The volume per atom and band gap below are computed values. We got them with r2SCAN in the unnamed code, for 15 crystals of space group R3m.

| crystal | volume per atom (Å³) | band gap (eV) |
|---|---|---|
| Si7Pb3 | 25.56 | 0.0 |
| HfTa2Nb2Ge5 | 18.32 | 0.0 |
| Cd2Hg2Te3Se | 33.83 | 0.0 |
| SrNb3O6 | 11.96 | 0.0 |
| Hf2CN | 15.16 | 0.0 |
| CoNiRu2Si8 | 13.75 | 0.0 |
| AlSbAsN | 20.55 | 0.3 |
| YSc3BN5 | 10.82 | 0.3 |
| HgZnTe2 | 31.91 | 0.4 |
| GaCdAsS | 23.92 | 1.0 |
| SnC | 16.07 | 1.0 |
| CdSe | 28.85 | 1.1 |
| CaAl4As4Se | 24.77 | 1.6 |
| Sc2GaIn2N5 | 11.48 | 2.2 |
| MgZnSe2 | 24.48 | 2.2 |

The volume per atom runs from 10.82 Å³ for YSc3BN5 up to 33.83 Å³ for Cd2Hg2Te3Se. Compare the band gap with the volume per atom. There's no clear pattern in this table.